For 12 films with (11-20) faces, the surface energy and mean nearest-neighbour distance were calculated with PET-OMat-S using UPET and are given below.

| crystal | crystal structure | film | surface energy (J/m²) | mean nearest-neighbour distance (Å) |
|---|---|---|---|---|
| Y2MgC2(11-20) | P-6m2 | 3.7 Å | 0.7 | 2.370 |
| TiAs(11-20) | NiAs type | 5.4 Å | 1.4 | 2.506 |
| Rb2PtC2(11-20) | P-3m1 | 5.5 Å | 0.2 | 2.101 |
| LuF3(11-20) | P-3m1 | 7.7 Å | 0.4 | 2.128 |
| Si7C(11-20) | R3m | 3.7 Å | 0.8 | 2.110 |
| Cd2TeSe(11-20) | P3m1 | 4.5 Å | 0.2 | 2.660 |
| GaAlAs2(11-20) | R3m | 8.0 Å | 0.6 | 2.463 |
| TiAl2W3C2(11-20) | P3m1 | 4.5 Å | 2.5 | 2.209 |
| MnZnSO(11-20) | P3m1 | 5.5 Å | 0.5 | 2.043 |
| TiIn(11-20) | WC type | 9.3 Å | 1.0 | 2.817 |
| Pb5TeSe4(11-20) | R-3m | 4.4 Å | 0.2 | 2.884 |
| ZrMoN2(11-20) | P-6m2 | 8.8 Å | 1.8 | 2.121 |

Knowing the surface energy of a crystal in this table says little about its mean nearest-neighbour distance. Among these crystals, the mean nearest-neighbour distance of Pb5TeSe4(11-20) is largest, at 2.884 Å. That of MnZnSO(11-20) is smallest, at 2.043 Å.